## Values of minimum optical phonon frequency and maximum zone-centre phonon frequency without LO shift across crystals that contain barium

We ran PBEsol calculations in the unnamed plane-wave code on 11 crystals that contain barium and collected their minimum optical phonon frequency and maximum zone-centre phonon frequency without LO shift in the table below. No calculation is needed for the mean atomic mass: it follows from the chemical formula.

| crystal | structure | mean atomic mass (u) | min. optical phonon at Γ (cm⁻¹) | max. phonon at Γ, no LO shift (cm⁻¹) |
|---|---|---|---|---|
| BaI2 | Pnma | 130.4 | 24 | 109.43 |
| BaAs | P-6m2 | 106.1 | 82 | 189.00 |
| Ba2SrRuSe6 | R-3 | 93.7 | -119 | 220.74 |
| BaSi | Cmcm | 82.7 | 74 | 349.12 |
| BaNi2As2 | I4/mmm | 80.9 | 35 | 249.75 |
| BaW2S6 | C2/m | 77.5 | 19 | 416.56 |
| Ba2LaTaO6 | C2/m | 69.1 | 65 | 771.22 |
| Ba2ZrTaO6 | Fm-3m | 64.3 | 105 | 764.79 |
| Ba2GeO4 | I4/mmm | 58.8 | 102 | 520.16 |
| BaNi3O4 | Cmmm | 47.2 | -49 | 611.11 |
| Ba2Al3InO8 | P3 | 42.7 | -79 | 949.22 |

The minimum optical phonon frequency ranges from -119 cm⁻¹ for Ba2SrRuSe6 up to 105 cm⁻¹ for Ba2ZrTaO6. As far as this table goes, the mean atomic mass and the minimum optical phonon frequency are not related in any obvious way. Read the minus signs in the frequency column as imaginary frequencies. A structure that shows one is not stable in this form, however reasonable it looks otherwise.